**Crystals of two elements: calculated band gap, density and volume per atom**

The band gap, density and volume per atom in this table belong to 16 crystals of two elements and result from calculations with r2SCANh in the unnamed code. The formula alone fixes the mean atomic mass, so this column does not come from the calculations.

```
crystal     structure  band gap (eV)  density (g/cm³)  volume per atom (Å³)  mean atomic mass (u)
WSe2         P6_3/mmc           1.60              9.2                    21                 113.9
CdTe      zinc blende           1.66              5.6                    35                 120.0
ZnSe      zinc blende           2.49              5.3                    23                  72.2
BaS         CsCl type           2.50              5.0                    28                  84.7
CaSe        rock salt           3.10              3.8                    26                  59.5
ZnS       zinc blende           3.37              4.1                    20                  48.7
Na2S     antifluorite           3.65              1.9                    23                  26.0
NaI         rock salt           4.99              3.7                    34                  74.9
KI          rock salt           5.13              3.1                    45                  83.0
KBr         CsCl type           5.38              3.1                    31                  59.5
KBr       zinc blende           5.46              2.0                    50                  59.5
RbBr        rock salt           5.52              3.3                    41                  82.7
NaCl        CsCl type           5.60              2.3                    21                  29.2
KCl         rock salt           6.52              2.0                    31                  37.3
SrCl2        fluorite           6.61              3.1                    29                  52.8
CsCl        CsCl type           6.63              3.9                    35                  84.2
```

As the density rises, the mean atomic mass tends to rise too. The tendency breaks for ZnS and KI. With 4.1 g/cm³ against 3.1 g/cm³, the density of ZnS is higher, yet its mean atomic mass (48.7 u) is lower than that of KI (83.0 u).

The larger volume per atom of KI explains why it is less dense than ZnS despite its heavier atoms. Each atom of KI occupies 45 Å³, compared with 20 Å³ in ZnS. The trend also fails for ZnSe and CsCl. Here ZnSe reaches a higher density than CsCl does (5.3 g/cm³ and 3.9 g/cm³), while the mean atomic mass of ZnSe is lower than that of CsCl (72.2 u and 84.2 u). The volume per atom decides the comparison here. It reaches 35 Å³ in CsCl but only 23 Å³ in ZnSe, so CsCl ends up less dense even with its heavier atoms. WSe2 has the highest density in the table, 9.2 g/cm³, and Na2S has the lowest, 1.9 g/cm³. The mean density is 6.1 g/cm³ for the 3 crystals that contain selenium and 3.3 g/cm³ for the rest.